## Density, estimated Vickers hardness and mean nearest-neighbour distance of crystals that contain indium

The table below lists the density, estimated Vickers hardness and mean nearest-neighbour distance of 15 crystals that contain indium, all calculated with PET-OMAD-S+D3(BJ) in UPET 0.3.1.

| crystal | structure | density (g/cm³) | estimated Vickers hardness (GPa) | mean nearest-neighbour distance (Å) |
|---|---|---|---|---|
| Al2In4B2Sb3As5 | Pm | 5.52 | 4.35 | 2.35 |
| Al5InP6 | P3m1 | 2.91 | 5.98 | 2.36 |
| AlGaInP3 | P3m1 | 3.95 | 5.51 | 2.37 |
| AlGaIn2As2P2 | Fmm2 | 4.79 | 4.76 | 2.42 |
| Ga2In2SbAsP2 | Cm | 5.30 | 4.12 | 2.45 |
| Al2GaIn2As5 | R3m | 4.99 | 4.51 | 2.48 |
| Al3Ga2In5As10 | Pm | 5.20 | 4.35 | 2.48 |
| AlGaIn3As5 | Cm | 5.39 | 4.20 | 2.49 |
| Al3GaIn2Sb2As4 | C2 | 4.98 | 3.92 | 2.51 |
| In5As2P3 | Imm2 | 5.27 | 4.33 | 2.54 |
| In6SbAs3P2 | P31m | 5.57 | 3.74 | 2.57 |
| In6Sb2AsP3 | P31m | 5.48 | 3.43 | 2.58 |
| In4SbAs2P | P-42m | 5.63 | 3.66 | 2.59 |
| In2SbAs | P-4m2 | 5.85 | 3.38 | 2.67 |
| GaInSb2 | F-43m | 5.85 | 3.50 | 2.67 |

Here the two properties run against each other: where the estimated Vickers hardness is higher, the mean nearest-neighbour distance is usually smaller. A departure from this is found for AlGaIn2As2P2 and Al2In4B2Sb3As5. Although the estimated Vickers hardness of AlGaIn2As2P2 is higher (4.76 GPa versus 4.35 GPa), its mean nearest-neighbour distance is larger (2.42 Å versus 2.35 Å). In5As2P3 and Ga2In2SbAsP2 also go against the tendency. The estimated Vickers hardness of In5As2P3 is higher (4.33 GPa versus 4.12 GPa), and still the mean nearest-neighbour distance of In5As2P3, at 2.54 Å, is larger than that of Ga2In2SbAsP2, at 2.45 Å. Among the crystals, 8 contain antimony. Their estimated Vickers hardness averages 3.76 GPa, and that of the other crystals averages 4.81 GPa.